## Density of states near the Fermi level and work function of films with (11-20) faces

For 15 films with (11-20) faces, the table gives the density of states near the Fermi level and work function as obtained from PBEsol calculations carried out with CP2K 2026.2. Before these calculations, the structures were relaxed with a different method, PBE.

```
crystal          crystal structure   film  DOS within 0.2 eV of the Fermi level (states/eV per atom)  work function (eV)
Li2ZnSi3(11-20)               P3m1  8.1 Å                                                       0.27                 4.2
HfTiCN(11-20)                  R3m  4.7 Å                                                       0.34                 3.6
HfVWC3(11-20)                 P3m1  7.8 Å                                                       0.43                 4.0
ZnCuSeS(11-20)                P3m1  7.6 Å                                                       0.45                 5.7
TaNbC2(11-20)                 R-3m  7.9 Å                                                       0.48                 4.2
Ga3CoCu(11-20)                P3m1  8.2 Å                                                       0.48                 4.8
ZrHfN2(11-20)                P-6m2  6.3 Å                                                       0.56                 3.8
CuAuSn2(11-20)               P-3m1  6.5 Å                                                       0.58                 4.4
TaWN2(11-20)                 P-6m2  5.8 Å                                                       0.59                 4.6
VWCN(11-20)                    R3m  9.1 Å                                                       0.61                 4.6
NbN(11-20)                 WC type  5.9 Å                                                       0.63                 4.1
CaV2As2(11-20)               P-3m1  7.9 Å                                                       0.75                 3.8
Nb2C(11-20)              CdI2 type  6.3 Å                                                       0.85                 3.5
TiWC(11-20)                   P3m1  6.0 Å                                                       0.91                 3.7
CoPdO2(11-20)                 R-3m  4.3 Å                                                       0.93                 4.7
```

Of the crystals listed, CoPdO2(11-20) has the highest density of states near the Fermi level, 0.93 states/eV per atom, and Li2ZnSi3(11-20) the lowest, 0.27 states/eV per atom. If the crystals are sorted by work function, their density of states near the Fermi level shows no clear pattern. Averaged over the 3 crystals that contain hafnium, the density of states near the Fermi level is 0.44 states/eV per atom. For the remaining crystals the mean is 0.63 states/eV per atom.